**Survey of change in volume per atom and distance to the site's neighbours in cobalt-doped crystals**

For this screening we calculated the change in volume per atom and distance to the site's neighbours of 7 cobalt-doped crystals using PET-OMat-S as implemented in UPET, and the results are collected in the table.

```
crystal  crystal structure                                                               defect  change in volume (%)  mean distance to neighbours (Å)
ZnAl2O4             spinel                                           Co-doped, cell of 28 atoms                  0.03                           1.9761
Si4Sn                  R3m                                           Co-doped, cell of 40 atoms                 -1.18                           2.2430
SiGe                  Pmma  Co-doped, −1.2% biaxial strain in the (100) plane, cell of 32 atoms                  0.22                           2.2569
Si2Sn                 P3m1                                           Co-doped, cell of 48 atoms                 -1.00                           2.2918
NaF              rock salt                                           Co-doped, cell of 32 atoms                 -1.02                           2.2990
KFe2As2             I4/mmm                                           Co-doped, cell of 25 atoms                  0.03                           2.3279
Pt                     fcc                                           Co-doped, cell of 27 atoms                 -0.83                           2.7580
```

There is no clear link between the distance to the site's neighbours and the change in volume per atom in these results. Among these crystals, Co-doped Pt has the largest distance to the site's neighbours, at 2.7580 Å, while Co-doped ZnAl2O4 has the smallest distance to the site's neighbours, at 1.9761 Å.